**Computed density of states near the Fermi level, formation energy, density and mean nearest-neighbour distance of crystals of space group Fm-3m**

This table gives calculated values of the density of states near the Fermi level, formation energy, density and mean nearest-neighbour distance for 11 crystals of space group Fm-3m. The calculations used PBEsol and were carried out in VASP.

```
crystal,DOS within 0.2 eV of the Fermi level (states/eV per atom),formation energy (eV/atom),density (g/cm³),mean nearest-neighbour distance (Å)
Sr2CrGeO6,0.37,-2.4201,5.962,2.0551
BaSrV2O6,0.33,-2.8389,6.076,2.0931
SrCd2IrO6,0.44,-0.9599,6.785,2.1370
TiPb2BiO6,0.20,-1.6322,9.122,2.1593
BaSrW2O6,0.31,-2.4680,8.900,2.1684
Ba2TaRuO6,0.35,-2.5718,8.242,2.1723
ZrNbPb2O6,0.37,-2.3055,8.423,2.1885
BaLaNi2S6,0.68,-1.0161,5.251,2.4500
La2MnCrS6,0.33,-1.2739,5.001,2.4745
K2AgWBr6,1.17,-0.8483,4.779,2.8009
InAg3,0.26,-0.0474,10.213,2.8500
```

The density and the density of states near the Fermi level vary largely in opposite directions: a higher density usually coincides with a lower density of states near the Fermi level. SrCd2IrO6 and La2MnCrS6 do not follow the tendency. The density is 6.785 g/cm³ for SrCd2IrO6 and 5.001 g/cm³ for La2MnCrS6, so higher for SrCd2IrO6, while the density of states near the Fermi level of SrCd2IrO6 (0.44 states/eV per atom) is higher than that of La2MnCrS6 (0.33 states/eV per atom). The values of the density span the interval between 4.779 g/cm³, found for K2AgWBr6, and 10.213 g/cm³, found for InAg3.